We ran PBE calculations in VASP 6.6.1 for 10 films with (100) faces that contain antimony, and the table shows the resulting band gap, density of states near the Fermi level and surface energy.

```
crystal        crystal structure    film  band gap (eV)  DOS within 0.2 eV of the Fermi level (states/eV per atom)  surface energy (J/m²)
LuZrSb(100)               I4/mmm   4.3 Å           0.00                                                      1.526                    1.3
Ni3Sb(100)                  Pmmn   8.6 Å           0.00                                                      0.993                    1.2
NiSb2(100)                  Pnnm   7.8 Å           0.00                                                      0.598                    1.0
LaAlNiSb(100)             Pmn2_1   8.5 Å           0.00                                                      0.539                    0.8
LaSbTe(100)               P4/nmm  11.1 Å           0.00                                                      0.477                    0.8
La4BiSb(100)                I4mm   4.7 Å           0.00                                                      2.043                    0.8
Cu3Sb(100)                  Pmmn   4.3 Å           0.00                                                      0.260                    0.8
LaPd2Sb2(100)             P4/nmm   9.4 Å           0.00                                                      0.564                    0.7
MgAgSb(100)               P4/nmm   6.7 Å           0.00                                                      0.167                    0.5
AlSb(100)                  I-4m2  10.9 Å           0.00                                                      0.433                    0.4
```

- Looking at surface energy and density of states near the Fermi level side by side, most crystals with a higher surface energy also show a higher density of states near the Fermi level.
- One exception is NiSb2(100). Its surface energy is higher than that of La4BiSb(100) (1.0 J/m² against 0.8 J/m²), yet its density of states near the Fermi level is lower (0.598 states/eV per atom against 2.043 states/eV per atom).
- The same happens with Cu3Sb(100) and LaPd2Sb2(100). Although Cu3Sb(100) has a higher surface energy than LaPd2Sb2(100) (0.8 J/m² versus 0.7 J/m²), its density of states near the Fermi level of 0.260 states/eV per atom is lower than that of LaPd2Sb2(100), which is 0.564 states/eV per atom.
- Of all entries, AlSb(100) has the lowest surface energy and LuZrSb(100) the highest, at 0.4 J/m² and 1.3 J/m² respectively.